# Tabulated shear modulus, elastic constant C33 and bulk modulus for crystals of space group R3

For 8 crystals of space group R3, the shear modulus, elastic constant C33 and bulk modulus were computed with the unnamed code using PBEsol. The values are collected in the table below.

| crystal | shear modulus (GPa) | C33 (GPa) | bulk modulus (GPa) |
|---|---|---|---|
| MgZnSi2O6 | 101.1 | 322 | 199 |
| Mg2SiGeO6 | 110.2 | 314 | 187 |
| MgZnGe2O6 | 80.6 | 271 | 177 |
| MgSc2HfO6 | 80.4 | 246 | 171 |
| Lu4ScAl2GaO12 | 80.4 | 238 | 183 |
| MgZnSn2O6 | 63.5 | 219 | 156 |
| Y2ScAlO6 | 74.3 | 203 | 169 |
| AlGaIn2S6 | 31.9 | 137 | 89 |

The table shows a general tendency for the bulk modulus to rise with the shear modulus, even if individual crystals depart from it. Counter to this trend, the shear modulus of Mg2SiGeO6 (110.2 GPa) is higher than that of MgZnSi2O6 (101.1 GPa), and yet the bulk modulus of Mg2SiGeO6 (187 GPa) is lower than that of MgZnSi2O6 (199 GPa). Of the crystals listed, 5 contain magnesium. Their mean bulk modulus is 178 GPa, against 147 GPa for the remainder.

It should be kept in mind that calculations like these cannot tell whether all of the crystals can be made. Several exist only on paper.